Here are 7 crystals of four elements. Their band gap and effective hole mass were calculated with WC in FLEUR. Relaxation was done separately, with r2SCAN. The mean atomic mass needs no calculation, just the formula.

```
crystal    structure  band gap (eV)  hole mass (mₑ)  mean atomic mass (u)
Ba2TaAsO6      Fm-3m          2.300           0.333                 62.65
TiSnPb2O6     P4/mmm          2.282           0.515                 67.70
Sr2HfGeO6      Fm-3m          4.525           1.165                 52.24
BaCaZr2O6       Cmmm          3.121           1.253                 45.59
LaYAl2O6       P-3m1          3.436           1.679                 37.78
LaScAl2O6      P-3m1          3.515           1.685                 33.38
LaAl2BiO6      P-3m1          2.147           1.974                 49.78
```

The largest effective hole mass belongs to LaAl2BiO6 (1.974 mₑ) and the smallest to Ba2TaAsO6 (0.333 mₑ). Where the effective hole mass is larger, the mean atomic mass is mostly lower. An exception: LaAl2BiO6 has a larger effective hole mass than LaYAl2O6 (1.974 mₑ, 1.679 mₑ), and still its mean atomic mass is higher (49.78 u, 37.78 u). For the 3 entries that contain lanthanum, the effective hole mass averages 1.779 mₑ. The remaining ones average 0.817 mₑ.